For 15 crystals with the Heusler structure, we calculated the lattice parameter a, bulk modulus, formation energy and Fermi velocity. The calculations used PBEsol and were carried out in GPAW 26.7.0.

```
crystal,a (Å),bulk modulus (GPa),formation energy (eV/atom),mean Fermi velocity (×10⁵ m/s)
AlRu2Mo,6.0575,264,-0.282,2.50
MgNi2Sn,6.0874,131,-0.306,6.58
AlGaRu2,5.9751,226,-0.466,5.07
Mg2CdAg,6.7051,63,-0.178,12.62
AlGaNi2,5.7467,179,-0.545,7.18
Li2CdSn,6.6198,41,-0.337,9.51
MnCo2Si,5.5766,247,-0.457,5.07
LiPd2Sb,6.2812,124,-0.611,8.07
LiGa2Ni,5.8504,105,-0.407,9.76
Al2CuIr,5.9738,185,-0.564,8.15
Li2CdSi,6.2729,49,-0.151,8.21
LiGa2Pt,6.1048,120,-0.640,10.81
LiPd2Ge,5.9988,142,-0.614,7.16
LiGa2Co,5.8220,120,-0.315,5.64
Li2InCd,6.5836,38,-0.287,12.30
```

The bulk modulus is highest for AlRu2Mo (264 GPa) and lowest for Li2InCd (38 GPa). There is a clear tendency here. The Fermi velocity is usually lower when the bulk modulus is higher. Al2CuIr and LiGa2Co go against this tendency. Al2CuIr has the higher bulk modulus, 185 GPa against 120 GPa. Yet its Fermi velocity is higher, 8.15 ×10⁵ m/s against 5.64 ×10⁵ m/s.